### Computed c-axis phonon-limited resistivity at 300 K, formation energy and product of resistivity and mean free path for a set of crystals that contain germanium

The table below lists the c-axis phonon-limited resistivity at 300 K, formation energy and product of resistivity and mean free path of 14 crystals that contain germanium. All values were calculated with PBEsol in the unnamed code.

```json
[
  {"crystal": "TaRuGe", "structure": "P-6m2", "c-axis phonon-limited resistivity at 300 K (μΩ cm)": 19, "formation energy (eV/atom)": -0.3905, "resistivity × mean free path (×10⁻¹⁶ Ω m²)": 9.74},
  {"crystal": "Sc2GeS", "structure": "R-3m", "c-axis phonon-limited resistivity at 300 K (μΩ cm)": 45, "formation energy (eV/atom)": -1.4284, "resistivity × mean free path (×10⁻¹⁶ Ω m²)": 26.17},
  {"crystal": "SrIrGe3", "structure": "I4mm", "c-axis phonon-limited resistivity at 300 K (μΩ cm)": 20, "formation energy (eV/atom)": -0.5843, "resistivity × mean free path (×10⁻¹⁶ Ω m²)": 19.69},
  {"crystal": "VSiGe", "structure": "P4/nmm", "c-axis phonon-limited resistivity at 300 K (μΩ cm)": 17, "formation energy (eV/atom)": -0.3624, "resistivity × mean free path (×10⁻¹⁶ Ω m²)": 12.57},
  {"crystal": "LaRhGe3", "structure": "I4mm", "c-axis phonon-limited resistivity at 300 K (μΩ cm)": 23, "formation energy (eV/atom)": -0.8191, "resistivity × mean free path (×10⁻¹⁶ Ω m²)": 19.62},
  {"crystal": "CaSi2Ge2", "structure": "P-3m1", "c-axis phonon-limited resistivity at 300 K (μΩ cm)": 37, "formation energy (eV/atom)": -0.1507, "resistivity × mean free path (×10⁻¹⁶ Ω m²)": 20.62},
  {"crystal": "TaSiGe", "structure": "I4mm", "c-axis phonon-limited resistivity at 300 K (μΩ cm)": 12, "formation energy (eV/atom)": -0.3726, "resistivity × mean free path (×10⁻¹⁶ Ω m²)": 13.08},
  {"crystal": "NiPtGe", "structure": "P4/nmm", "c-axis phonon-limited resistivity at 300 K (μΩ cm)": 15, "formation energy (eV/atom)": -0.4186, "resistivity × mean free path (×10⁻¹⁶ Ω m²)": 28.90},
  {"crystal": "ZrTiGe", "structure": "P4/nmm", "c-axis phonon-limited resistivity at 300 K (μΩ cm)": 48, "formation energy (eV/atom)": -0.5074, "resistivity × mean free path (×10⁻¹⁶ Ω m²)": 15.35},
  {"crystal": "CaNi2Ge2", "structure": "I4/mmm", "c-axis phonon-limited resistivity at 300 K (μΩ cm)": 16, "formation energy (eV/atom)": -0.5889, "resistivity × mean free path (×10⁻¹⁶ Ω m²)": 9.53},
  {"crystal": "WGe2", "structure": "I4/mmm", "c-axis phonon-limited resistivity at 300 K (μΩ cm)": 23, "formation energy (eV/atom)": -0.0328, "resistivity × mean free path (×10⁻¹⁶ Ω m²)": 21.55},
  {"crystal": "NbRuGe", "structure": "P-6m2", "c-axis phonon-limited resistivity at 300 K (μΩ cm)": 18, "formation energy (eV/atom)": -0.4342, "resistivity × mean free path (×10⁻¹⁶ Ω m²)": 10.13},
  {"crystal": "WSiGe", "structure": "P4/nmm", "c-axis phonon-limited resistivity at 300 K (μΩ cm)": 12, "formation energy (eV/atom)": -0.2322, "resistivity × mean free path (×10⁻¹⁶ Ω m²)": 42.51},
  {"crystal": "Ta2Si3Ge", "structure": "P4mm", "c-axis phonon-limited resistivity at 300 K (μΩ cm)": 13, "formation energy (eV/atom)": -0.4393, "resistivity × mean free path (×10⁻¹⁶ Ω m²)": 13.21}
]
```

At the upper end of the product of resistivity and mean free path values is WSiGe, with 42.51 ×10⁻¹⁶ Ω m². At the lower end is CaNi2Ge2, with 9.53 ×10⁻¹⁶ Ω m². The product of resistivity and mean free path does not follow the formation energy in any clear way across this set. The mean product of resistivity and mean free path is 12.01 ×10⁻¹⁶ Ω m² for the 3 crystals that contain tantalum, and 20.60 ×10⁻¹⁶ Ω m² for all the others.